The table covers 8 crystals of space group R-3c that contain oxygen. Their mean nearest-neighbour distance and lattice parameter c were not measured but calculated, using PBEsol as implemented in GPAW.

| crystal | mean nearest-neighbour distance (Å) | c (Å) |
|---|---|---|
| GaBO3 | 1.51 | 14.2616 |
| FeBO3 | 1.51 | 14.3847 |
| ZnSiO3 | 1.70 | 14.5211 |
| Fe2O3 | 1.88 | 13.2695 |
| ScCoO3 | 1.91 | 11.8626 |
| Ga2O3 | 1.96 | 13.5612 |
| LaVO3 | 2.07 | 13.2402 |
| TiBiO3 | 2.09 | 12.6573 |

Where the mean nearest-neighbour distance was larger, the lattice parameter c was mostly smaller. An example that did not follow was LaVO3 against ScCoO3. The mean nearest-neighbour distance was 2.07 Å for LaVO3 and 1.91 Å for ScCoO3, yet the lattice parameter c of LaVO3 (13.2402 Å) was larger than that of ScCoO3 (11.8626 Å). Of all entries, ZnSiO3 had the largest lattice parameter c, at 14.5211 Å, and ScCoO3 the smallest, at 11.8626 Å.